Below are 6 sheets that contain hafnium. Their band gap and ionisation energy were calculated with PBEsol. The program was GPAW. The atomic positions and cells had already been relaxed with r2SCAN+D3(BJ).

| crystal | form | band gap (eV) | ionisation energy (eV) |
|---|---|---|---|
| HfSeS | 3 layers | 0.538 | 5.76 |
| HfS3 | 3 layers | 0.956 | 5.89 |
| HfS2 | 2 layers | 1.085 | 6.39 |
| HfTiS4 | 2 layers | 0.315 | 6.09 |
| Hf3SeS5 | 2 layers | 1.010 | 6.19 |
| Hf2SnS6 | single layer | 1.038 | 6.57 |

As a rule, a higher ionisation energy goes with a larger band gap in this table. An exception is HfTiS4. Its ionisation energy of 6.09 eV is higher than the 5.76 eV of HfSeS. Its band gap of 0.315 eV is smaller than the 0.538 eV of HfSeS. The band gap ranges from 0.315 eV for HfTiS4 to 1.085 eV for HfS2.